### Maximum atomic spin moments of selected crystals of space group P4/mmm that contain iron

For 10 crystals of space group P4/mmm that contain iron I calculated maximum atomic spin moments with r2SCAN. The runs were done in VASP 6.6.1, and the results are in the table. The structures had been relaxed with PBE beforehand. Unlike the other columns, mean atomic mass follows from the formula and was not calculated.

| crystal | mean atomic mass (u) | max. spin moment of an atom (μB) |
|---|---|---|
| LaAl2FeO6 | 34.47 | 3.944 |
| Ba2VFeO6 | 47.74 | 3.874 |
| Ba2NbFeO6 | 51.94 | 3.993 |
| Mn3Fe13 | 55.67 | 3.085 |
| FeCo3 | 58.16 | 2.853 |
| Mn2FeSnC | 59.29 | 2.873 |
| Ba2TaFeO6 | 60.74 | 3.985 |
| Fe8Co7Pt | 65.90 | 3.172 |
| Fe2NiRu | 67.86 | 3.221 |
| MnFePt6 | 160.16 | 4.099 |

The maximum atomic spin moment of MnFePt6 is the largest in the set (4.099 μB), and that of FeCo3 is the smallest (2.853 μB). In this set, mean atomic mass does not follow maximum atomic spin moment in any clear way. Maximum atomic spin moment is not monotonic down the group: Ba2VFeO6 3.874 μB, Ba2NbFeO6 3.993 μB, Ba2TaFeO6 3.985 μB. For the 4 entries that contain oxygen, the average maximum atomic spin moment comes to 3.949 μB, and for the remainder to 3.217 μB.